### Net spin moment per atom and band gap on the k-point mesh of crystals of three elements

Calculations with r2SCAN in VASP give the net spin moment per atom and band gap on the k-point mesh of 9 crystals of three elements, collected in the table below. Before these calculations, the crystal structures had been relaxed with PBE+U. Zero stands for any gap under 0.1 eV.

| crystal | structure | net moment per atom (μB) | gap on the k-point mesh (eV) |
|---|---|---|---|
| Ni2HgO4 | spinel | 0.29 | 0.00 |
| TlFe5O8 | C2/m | 0.35 | 0.00 |
| Fe2Co3O5 | C2/m | 1.70 | 0.00 |
| Mn3PO7 | R3m | 1.09 | 0.00 |
| MnIr2F12 | I-42d | 0.07 | 0.22 |
| VTlF4 | C2/c | 0.33 | 0.90 |
| Co2PbF10 | C2 | 0.00 | 1.29 |
| Li8MnO6 | R-3 | 0.20 | 2.52 |
| SrCr2O4 | Pmn2_1 | 0.00 | 2.66 |

By and large, the larger the net spin moment per atom, the smaller the band gap on the k-point mesh. VTlF4 and Ni2HgO4 go against this tendency. VTlF4 has the larger net spin moment per atom (0.33 μB against 0.29 μB), yet its band gap on the k-point mesh is larger than that of Ni2HgO4: 0.90 eV compared with 0.00 eV.